The table below gives density of states near the Fermi level, density, formation energy and volume per atom for 13 crystals that contain tungsten, calculated with PBEsol using GPAW 26.7.0.

```
crystal,structure,DOS within 0.2 eV of the Fermi level (states/eV per atom),density (g/cm³),formation energy (eV/atom),volume per atom (Å³)
WB4,Immm,0.08,8.9,-0.162,8.5
WMo3,Cmmm,0.60,12.7,0.002,15.4
TiTaW6,Pmmm,0.49,17.5,-0.076,15.8
NbWO5,I4mm,0.27,4.7,-2.261,18.1
WS,WC type,0.83,12.7,-0.013,14.1
WMo3N4,P-6m2,0.36,11.1,-0.582,9.8
TiAl4W,Amm2,0.60,6.2,-0.205,15.2
Zn2FeW,P4/mmm,0.48,11.4,0.169,13.5
Rb2WCl6,Fm-3m,1.15,4.0,-1.417,26.3
TaW2Si6,Fmmm,0.26,9.6,-0.460,13.7
K2WI3Br3,R3m,1.01,4.8,-0.977,34.2
NbWSi4,P4/mmm,0.24,7.7,-0.509,13.9
TaCo6W,P-6m2,0.95,13.1,-0.206,11.4
```

- TiTaW6 has the highest density in the table, at 17.5 g/cm³. The lowest density belongs to Rb2WCl6, at 4.0 g/cm³.
- Across the table, a higher formation energy tends to go with a higher density.
- Compare TiAl4W with WMo3N4. Although TiAl4W has the higher formation energy (-0.205 eV/atom, against -0.582 eV/atom), its density of 6.2 g/cm³ is lower than the 11.1 g/cm³ of WMo3N4.
- TiAl4W and TaCo6W have nearly the same formation energy (-0.205 eV/atom and -0.206 eV/atom) but clearly different densities: 6.2 g/cm³ and 13.1 g/cm³.